Below are band gaps for 13 crystals of three elements. The values were computed with LDA, using Quantum ESPRESSO 7.5. The calculations use structures relaxed earlier with PBEsol. The mean atomic mass is not a calculated result. It follows from the formula.

| crystal | band gap (eV) | mean atomic mass (u) |
|---|---|---|
| SrZrO3 (I4/mcm) | 3.7 | 45.4 |
| Mg4CuAs3 (P-6m2) | 0.0 | 48.2 |
| CaAl2Si2 (P-3m1) | 0.0 | 30.0 |
| Y2In3N5 (I4/mmm) | 0.5 | 59.2 |
| Sc3InN4 (P4/mmm) | 0.2 | 38.2 |
| Na3SbS4 (I-43m) | 1.7 | 39.9 |
| TaAlN2 (P3m1) | 0.0 | 59.0 |
| YTaO4 (P2_1) | 3.0 | 55.6 |
| GaInO3 (Cm) | 1.4 | 46.5 |
| K2PdCl4 (P4/mmm) | 1.5 | 46.6 |
| Sr2IN (R-3m) | 1.8 | 79.0 |
| AlInO3 (P6_3/mmc) | 2.3 | 38.0 |
| TaSiN2 (P3m1) | 0.0 | 59.3 |

Although Sc3InN4 and AlInO3 are nearly equal in mean atomic mass, at 38.2 u and 38.0 u, their band gap differs clearly, at 0.2 eV and 2.3 eV. Sorting by mean atomic mass gives no clear pattern in band gap. Of the crystals listed, 4 contain oxygen. Their mean band gap is 2.6 eV, against 0.6 eV for the others.